# Calculated band gaps for a set of crystals that contain boron

For 6 crystals that contain boron, the band gaps listed in the table are results of calculations carried out with CP2K 2026.2 at the PBE+D3 level. The crystal structures used here had previously been relaxed with r2SCAN. The mean atomic mass given in the table is not a calculated result but follows directly from the chemical formula.

```
crystal           band gap (eV)  mean atomic mass (u)
InB2Sb3 (Imm2)              0.0                  83.6
KAu2BN2 (I4/mmm)            0.0                  78.6
KAg2BN2 (I4/mmm)            0.0                  48.9
KCu2BN2 (I4/mmm)            0.2                  34.2
KNa2BN2 (I4/mmm)            2.0                  20.7
AlB3P2N2 (Cm)               0.9                  18.7
```

On the whole, the band gap and the mean atomic mass move in opposite directions: where the band gap is larger, the mean atomic mass is usually lower. One pair that goes against it is KNa2BN2 and AlB3P2N2. Although KNa2BN2 has the larger band gap, 2.0 eV compared with 0.9 eV, its mean atomic mass of 20.7 u is higher than the 18.7 u of AlB3P2N2.